Calculations with LDA in CP2K yield the minimum direct gaps of 20 crystals of three elements, which the table collects. Relaxation of the crystal structures had been done with PBEsol before the present calculations. The mean atomic mass is not a result of the calculations but follows directly from the formula.

```json
[
  {"crystal": "Sc3AlN4", "structure": "P-6m2", "minimum direct gap (eV)": 1.56, "mean atomic mass (u)": 27.2},
  {"crystal": "ZrGeTe4", "structure": "Cmc2_1", "minimum direct gap (eV)": 0.25, "mean atomic mass (u)": 112.4},
  {"crystal": "Y3InN4", "structure": "I4/mmm", "minimum direct gap (eV)": 0.75, "mean atomic mass (u)": 54.7},
  {"crystal": "YAl2N3", "structure": "Cmc2_1", "minimum direct gap (eV)": 2.32, "mean atomic mass (u)": 30.8},
  {"crystal": "Sc2AlN3", "structure": "C2/m", "minimum direct gap (eV)": 0.80, "mean atomic mass (u)": 26.5},
  {"crystal": "MgSnAs2", "structure": "I-42d", "minimum direct gap (eV)": 0.46, "mean atomic mass (u)": 73.2},
  {"crystal": "LaSO", "structure": "Cmce", "minimum direct gap (eV)": 1.87, "mean atomic mass (u)": 62.3},
  {"crystal": "Zn5SeS4", "structure": "R3m", "minimum direct gap (eV)": 1.42, "mean atomic mass (u)": 53.4},
  {"crystal": "AlB2N3", "structure": "P3m1", "minimum direct gap (eV)": 4.19, "mean atomic mass (u)": 15.1},
  {"crystal": "Ag3AsS3", "structure": "R3c", "minimum direct gap (eV)": 1.33, "mean atomic mass (u)": 70.7},
  {"crystal": "YIn3O6", "structure": "R3", "minimum direct gap (eV)": 2.04, "mean atomic mass (u)": 52.9},
  {"crystal": "Al5InN6", "structure": "C2/m", "minimum direct gap (eV)": 3.23, "mean atomic mass (u)": 27.8},
  {"crystal": "CdTiO3", "structure": "Pnma", "minimum direct gap (eV)": 2.12, "mean atomic mass (u)": 41.7},
  {"crystal": "ScAlO3", "structure": "Pnma", "minimum direct gap (eV)": 4.76, "mean atomic mass (u)": 24.0},
  {"crystal": "Sc3Ga2N5", "structure": "I4/mmm", "minimum direct gap (eV)": 0.29, "mean atomic mass (u)": 34.4},
  {"crystal": "ZnIn2O4", "structure": "Pnma", "minimum direct gap (eV)": 0.73, "mean atomic mass (u)": 51.3},
  {"crystal": "Sc2InN3", "structure": "Cmcm", "minimum direct gap (eV)": 1.24, "mean atomic mass (u)": 41.1},
  {"crystal": "Si2GeN4", "structure": "Pm", "minimum direct gap (eV)": 4.04, "mean atomic mass (u)": 26.4},
  {"crystal": "Al6Sb5As", "structure": "Pm", "minimum direct gap (eV)": 0.71, "mean atomic mass (u)": 70.5},
  {"crystal": "YAlO3", "structure": "Imma", "minimum direct gap (eV)": 4.29, "mean atomic mass (u)": 32.8}
]
```

With 4.76 eV, ScAlO3 has the largest minimum direct gap of all, while the minimum direct gap of ZrGeTe4, 0.25 eV, is the smallest in the table. On the whole, a larger minimum direct gap goes with a lower mean atomic mass.

The tendency does not hold for LaSO and Sc3Ga2N5. Although LaSO has a larger minimum direct gap (1.87 eV, compared with 0.29 eV), its mean atomic mass is higher: 62.3 u against 34.4 u. Averaged over the 8 crystals that contain aluminium, the minimum direct gap is 2.73 eV. Over the remaining crystals it is 1.38 eV.